# Calculated ionisation energy and electron affinity for sheets that contain selenium

The values in the table are computed ones: the ionisation energy and electron affinity of 12 sheets that contain selenium, from PBE runs in CP2K. The crystal structures were relaxed beforehand with PBE+D3(BJ), a different method from the one used for these values.

```
crystal                     form  ionisation energy (eV)  electron affinity (eV)
Ta2Se5                  2 layers                   6.083                     5.4
HfSeS                   2 layers                   5.868                     5.2
ZrHfSe4                 2 layers                   5.558                     5.2
Hf2TiSe6            single layer                   5.279                     5.2
HfSe2                   4 layers                   5.464                     5.0
PtSnSe4                 2 layers                   5.438                     4.8
Ta2GaBiSe8              2 layers                   5.412                     4.8
HfPt2Se6            single layer                   5.252                     4.5
PtSe2       parallel, Se over Pt                   5.048                     4.4
WMoSe4                  3 layers                   4.940                     3.9
WSeS                    3 layers                   4.903                     3.8
WSe2                    3 layers                   4.802                     3.7
```

In the ionisation energy column the two ends are Ta2Se5 and WSe2: Ta2Se5 has the highest ionisation energy with 6.083 eV, and WSe2 the lowest ionisation energy with 4.802 eV. The ionisation energy and the electron affinity broadly move together here. Where the ionisation energy is higher, the electron affinity is mostly larger too. The tendency does not hold for HfSe2 and Hf2TiSe6. The ionisation energy of HfSe2 is higher, 5.464 eV compared with 5.279 eV, but its electron affinity, 5.0 eV, is smaller than that of Hf2TiSe6, 5.2 eV. The 3 crystals that contain tungsten have a mean ionisation energy of 4.882 eV, the others one of 5.489 eV.